Computed values of formation energy and mean nearest-neighbour distance for crystals of space group R3

This table presents the formation energy and mean nearest-neighbour distance of 14 crystals of space group R3. The values were computed with MACE-MPA-0 using MACE 0.3.16.

| crystal | formation energy (eV/atom) | mean nearest-neighbour distance (Å) |
|---|---|---|
| Al3Pd3PtGe | −0.827 | 2.594 |
| AlGa3O6 | −2.282 | 1.922 |
| TiZn2SnO6 | −2.071 | 1.978 |
| Sc2AlGaS6 | −1.277 | 2.448 |
| LuGa3O6 | −2.410 | 1.974 |
| Zr4Te3SO4 | −2.165 | 2.344 |
| NiIr3Si4 | −0.556 | 2.432 |
| Ti2GaCuS6 | −0.872 | 2.353 |
| NiPt3Si4 | −0.431 | 2.412 |
| Si7Sn | 0.186 | 2.392 |
| YAlGaBiO6 | −2.519 | 2.022 |
| Gd3GaO6 | −3.128 | 2.124 |
| Li16TaNbP8O | −0.829 | 2.351 |
| GdAlGa2O6 | −2.633 | 1.962 |

A larger mean nearest-neighbour distance is usually accompanied by a higher formation energy in this table. Not every pair follows the trend. Gd3GaO6, whose mean nearest-neighbour distance is larger than that of AlGa3O6 (2.124 Å versus 1.922 Å), has a formation energy of −3.128 eV/atom, which is lower than the −2.282 eV/atom found for AlGa3O6. The extremes of the mean nearest-neighbour distance in this set are Al3Pd3PtGe, at 2.594 Å, and AlGa3O6, at 1.922 Å, the former being the largest and the latter the smallest. A similar mean nearest-neighbour distance does not imply a similar formation energy: Zr4Te3SO4 and Li16TaNbP8O have mean nearest-neighbour distances of 2.344 Å and 2.351 Å but formation energies of −2.165 eV/atom and −0.829 eV/atom.